### Volume per atom and formation energy of crystals that contain tungsten

Calculated volume per atom and formation energy for 17 crystals that contain tungsten follow. Method: rev-vdW-DF2, program: VASP 6.6.1. The mass column is derived from the formula alone.

| crystal | structure | mean atomic mass (u) | volume per atom (Å³) | formation energy (eV/atom) |
|---|---|---|---|---|
| TiWMo2S8 | P-6m2 | 56.7 | 18.1 | -1.0823 |
| HgWSO6 | P-42_1m | 56.9 | 13.9 | -1.3323 |
| Nb2WMoS8 | Pmm2 | 60.2 | 18.6 | -1.0990 |
| WMo2SnS8 | P-6m2 | 62.6 | 18.9 | -0.7328 |
| VW2MoS8 | Imm2 | 64.3 | 17.6 | -0.9993 |
| TaWMo2S8 | Imm2 | 67.8 | 18.2 | -1.0536 |
| NbWSe2S2 | Pm | 83.1 | 19.9 | -0.8803 |
| Nb2WMoSe8 | Imm2 | 91.4 | 21.2 | -0.7341 |
| W2P3 | P-6m2 | 92.1 | 15.7 | -0.3833 |
| TaW3Si5 | Cm | 97.0 | 14.6 | -0.2328 |
| HfW2MoSe8 | P1 | 106.2 | 21.2 | -0.6676 |
| W3SnSe8 | Imm2 | 108.5 | 22.2 | -0.3035 |
| W2Mo2Te3Se5 | P3m1 | 111.4 | 22.3 | -0.4213 |
| W4Te3Se5 | Pm | 126.1 | 22.6 | -0.3477 |
| ZrWSnTe6 | P3m1 | 128.8 | 29.0 | -0.2201 |
| W3MoTe6Se2 | Pm | 130.9 | 24.5 | -0.1861 |
| NbW3Te8 | P-6m2 | 138.8 | 25.8 | -0.1423 |

ZrWSnTe6 has the largest volume per atom, 29.0 Å³. HgWSO6 has the smallest, 13.9 Å³. Crystals with a higher mean atomic mass mostly have a larger volume per atom as well.

TaW3Si5 and WMo2SnS8 go against this tendency. TaW3Si5 has the higher mean atomic mass (97.0 u against 62.6 u), yet its volume per atom is smaller: 14.6 Å³ against 18.9 Å³. Comparing W2P3 with Nb2WMoS8 gives a further exception. With 92.1 u, the mean atomic mass of W2P3 is higher than the 60.2 u of Nb2WMoS8, but the volume per atom of W2P3 is smaller: 15.7 Å³ versus 18.6 Å³. The 5 crystals that contain tellurium have a mean volume per atom of 24.8 Å³. The others average 18.3 Å³.